Calculated gap between filled and empty levels and distance to the site's neighbours are tabulated for 16 phosphorus-doped crystals that contain oxygen. Calculations were done with PBE in Quantum ESPRESSO 7.5.

| crystal | crystal structure | defect | gap between filled and empty levels (eV) | mean distance to neighbours (Å) |
|---|---|---|---|---|
| Na2LiC3N3O3 | Cm | P-doped, cell of 36 atoms | 3.714 | 1.608 |
| NaNO3 | R32 | P-doped, cell of 45 atoms | 2.873 | 1.494 |
| BaTiO3 | Amm2 | P-doped, cell of 30 atoms | 0.796 | 2.400 |
| TaNbO5 | Pm | P-doped, cell of 28 atoms | 0.713 | 2.559 |
| Sr2HfTiO6 | I4/m | P-doped, cell of 40 atoms | 0.677 | 2.421 |
| LaTaO4 | Cmc2_1 | P-doped, cell of 24 atoms | 0.586 | 2.516 |
| HfTiSi2O8 | I-4m2 | P-doped, cell of 36 atoms | 0.546 | 2.111 |
| LaYTa2O8 | P2 | P-doped, cell of 24 atoms | 0.354 | 2.435 |
| KLaTi2O6 | Amm2 | P-doped, cell of 30 atoms | 0.181 | 2.432 |
| Nb2O5 | C2/c | P-doped, cell of 28 atoms | 0.000 | 1.665 |
| LiO | P6_3/mmc | P-doped, cell of 32 atoms | 0.000 | 1.688 |
| ScGa2InO6 | P-3m1 | P-doped, cell of 30 atoms | 0.000 | 2.537 |
| Cd2SnO4 | Imma | P-doped, cell of 28 atoms | 0.000 | 2.477 |
| La5YO9 | R3 | P-doped, cell of 30 atoms | 0.000 | 2.745 |
| LiCoO2 | R-3m | P-doped, cell of 28 atoms | 0.000 | 2.233 |
| MgZnO2 | R3m | P-doped, +3% biaxial strain in the (0001) plane, cell of 28 atoms | 0.000 | 2.395 |

In this table, the distance to the site's neighbours does not follow the gap between filled and empty levels in any clear way.